The substitution energy, change in volume per atom and distance to the site's neighbours of 7 point defects in crystals that contain carbon fill the table below. None of these numbers is measured. GPAW computes them all with PBE.

| crystal | crystal structure | defect | substitution energy (eV) | change in volume (%) | mean distance to neighbours (Å) |
|---|---|---|---|---|---|
| HfC | rock salt | Mn-doped, cell of 32 atoms | 3.687 | -1.50 | 2.271 |
| SnGeSiC | R3m | Ga-doped, cell of 32 atoms | 0.270 | -0.42 | 2.352 |
| Si5Ge2C | R3m | As-doped, cell of 32 atoms | 0.040 | 0.24 | 2.423 |
| SiSnC2 | P3m1 | Pb-doped, cell of 36 atoms | 1.672 | 0.79 | 2.213 |
| Si6GeC | R3 | Sb-doped, cell of 32 atoms | 1.110 | 0.96 | 2.468 |
| SiGe4C5 | Cm | Bi-doped, cell of 30 atoms | 2.751 | 3.05 | 2.297 |
| TaC | WC type | Se-doped, cell of 36 atoms | 0.191 | 3.17 | 2.504 |

Crystals with a higher substitution energy mostly have a smaller distance to the site's neighbours. With a substitution energy of 3.687 eV, Mn-doped HfC outranks Pb-doped SiSnC2 at 1.672 eV. Its distance to the site's neighbours, however, comes out larger: 2.271 Å for Mn-doped HfC against 2.213 Å for Pb-doped SiSnC2. Se-doped TaC has the largest distance to the site's neighbours in the table, 2.504 Å, while Pb-doped SiSnC2 has the smallest, 2.213 Å. The defects carry no charge. Their energies treat atoms as exchanged with the pure elements.